For this table we took 11 crystals that contain manganese and ran AM05 calculations in VASP 6.6.1 to get their density of states near the Fermi level, degree of spin polarisation near the Fermi level and maximum atomic spin moment. The structures we used had already been relaxed with PBEsol, a different method from the one used here. The mean atomic mass was simply worked out from each formula and was not part of the calculated results.

| crystal | structure | DOS within 0.2 eV of the Fermi level (states/eV per atom) | mean atomic mass (u) | degree of spin polarisation (%) | max. spin moment of an atom (μB) |
|---|---|---|---|---|---|
| Mn3Al | Pm-3n | 1.4 | 47.95 | 21.6 | 0.22 |
| Mn3Ga | Cu3Au type | 1.4 | 58.63 | 47.9 | 1.44 |
| MnFe2Co2 | Fmm2 | 1.4 | 56.90 | 8.0 | 2.52 |
| Mn3Ge | P6_3/mmc | 1.3 | 59.36 | 53.0 | 1.43 |
| Mn2Co2N | P4/mmm | 1.3 | 48.35 | 2.7 | 1.89 |
| MnFe3Co2 | P-3m1 | 1.0 | 56.72 | 31.1 | 2.55 |
| VMnSb2 | P-3m1 | 0.9 | 87.35 | 23.7 | 2.87 |
| Mn3FeNiPd3 | Imm2 | 0.8 | 74.83 | 61.8 | 3.66 |
| TaMn3Zn4 | Cmmm | 0.7 | 75.91 | 17.9 | 2.96 |
| MnCoB2 | I-4m2 | 0.6 | 33.87 | 36.0 | 1.49 |
| Mg2MnZnO4 | P4mm | 0.1 | 29.12 | 25.3 | 4.25 |

When we lined up density of states near the Fermi level against maximum atomic spin moment, the crystals with a higher density of states near the Fermi level mostly had a smaller maximum atomic spin moment, though not in every case. Take MnFe3Co2 and MnCoB2. MnFe3Co2 had a higher density of states near the Fermi level (1.0 states/eV per atom vs. 0.6 states/eV per atom) but a larger maximum atomic spin moment (2.55 μB vs. 1.49 μB), which went against the trend. We saw the same thing again with MnFe2Co2 and Mn3Ge. Of the two, MnFe2Co2 had the higher density of states near the Fermi level (1.4 states/eV per atom versus 1.3 states/eV per atom), and still it had the larger maximum atomic spin moment, 2.52 μB versus 1.43 μB. Of all the crystals, Mg2MnZnO4 had the largest maximum atomic spin moment, 4.25 μB, and Mn3Al had the smallest maximum atomic spin moment, 0.22 μB.